This table contains calculated values of minimum direct gap and mean nearest-neighbour distance for 12 single layers. All calculations were done in VASP using MS2.

| crystal | minimum direct gap (eV) | mean nearest-neighbour distance (Å) |
|---|---|---|
| TiS2 | 0.8 | 2.424 |
| InBi2SbTe6 | 0.9 | 2.981 |
| ScBi2SbTe6 | 1.3 | 2.953 |
| GaInTe2 | 1.7 | 2.673 |
| GaInSeS | 1.7 | 2.496 |
| ZrTiP2Cl2 | 1.9 | 2.488 |
| GaInSe2 | 2.0 | 2.556 |
| ZrS2 | 2.0 | 2.567 |
| SnS2 | 2.3 | 2.564 |
| ZrHfP2Cl2 | 2.4 | 2.560 |
| GaInS2 | 2.6 | 2.430 |
| PbBr2 | 3.5 | 3.034 |

Comparing the mean nearest-neighbour distance with the minimum direct gap for these crystals gives no clear relation. Although TiS2 and GaInS2 are close in mean nearest-neighbour distance, at 2.424 Å and 2.430 Å, their minimum direct gap values of 0.8 eV and 2.6 eV are clearly different.